The table below lists the volume per atom and effective electron mass of 13 crystals that contain sulfur, all calculated with PBEsol in GPAW 26.7.0.

| crystal | structure | volume per atom (Å³) | electron mass (mₑ) |
|---|---|---|---|
| MgZn2CdSe2S2 | Cm | 23.0 | 0.14 |
| Sr4Cu4Se2SOF4 | I4mm | 16.3 | 0.30 |
| Zn3BeS4 | P3m1 | 18.0 | 0.21 |
| AlGaIn2S6 | P-6m2 | 20.7 | 0.09 |
| Zn4SiS6 | Cc | 19.2 | 0.23 |
| MgCd3SeS3 | P3m1 | 24.9 | 0.14 |
| Sn3TeSe3S2 | R3 | 25.8 | 0.28 |
| In8SeS7 | Cm | 23.3 | 0.23 |
| Li2LuBiS4 | C2/m | 19.9 | 0.36 |
| Cs2HfS3 | P2_1/m | 28.5 | 0.71 |
| HfTiPb2S6 | Amm2 | 23.5 | 0.44 |
| CsRbPt3S4 | Cmcm | 25.6 | 1.00 |
| Mg4TeSe2S | P3m1 | 26.8 | 0.21 |

There is no clear trend linking effective electron mass and volume per atom among the entries here. Among the 3 crystals that contain magnesium, the mean effective electron mass is 0.16 mₑ. The remaining crystals give 0.39 mₑ.